**Crystals of space group Amm2: density, formation energy and mean nearest-neighbour distance**

For 13 crystals of space group Amm2, we worked out the density, formation energy and mean nearest-neighbour distance. The method was PBEsol, and the program was VASP 6.6.1. The table shows the values. The mean atomic mass is not a calculated result. It follows from the formula.

```
crystal     mean atomic mass (u)  density (g/cm³)  formation energy (eV/atom)  mean nearest-neighbour distance (Å)
LiMg14Zr                   27.40             2.06                      0.0293                               3.0829
V3CN2                      32.14             5.78                     -0.8370                               1.9257
Al5Ru                      39.33             4.37                     -0.2148                               2.6453
SrTi2SnO6                  39.81             5.45                     -2.8238                               1.9794
NaLaZr2O6                  44.03             5.26                     -3.2577                               2.1275
BaCaZrNbO6                 45.75             5.55                     -3.1360                               2.1414
Ti3Ni5                     54.63             7.47                     -0.3814                               2.4472
Ti3Mn3InP                  56.78             6.97                     -0.2752                               2.4943
Hf2NbSnO8                  58.05             8.69                     -2.8558                               2.0397
Al2In2SbP3                 62.29             4.17                     -0.2546                               2.4675
Y2SiGe                     69.63             5.38                     -0.9435                               2.7457
Ag5AuSn2                  121.72            11.10                     -0.0629                               2.9028
Hg4Te2SeS                 146.07             7.87                     -0.1412                               2.6521
```

The largest mean nearest-neighbour distance belongs to LiMg14Zr, with 3.0829 Å. The smallest mean nearest-neighbour distance belongs to V3CN2, with 1.9257 Å. Crystals with a larger mean nearest-neighbour distance mostly have a higher formation energy as well. This is a trend, not a strict rule. An exception is BaCaZrNbO6. Its mean nearest-neighbour distance is larger than that of V3CN2, at 2.1414 Å against 1.9257 Å. Its formation energy is lower, though, at -3.1360 eV/atom against -0.8370 eV/atom.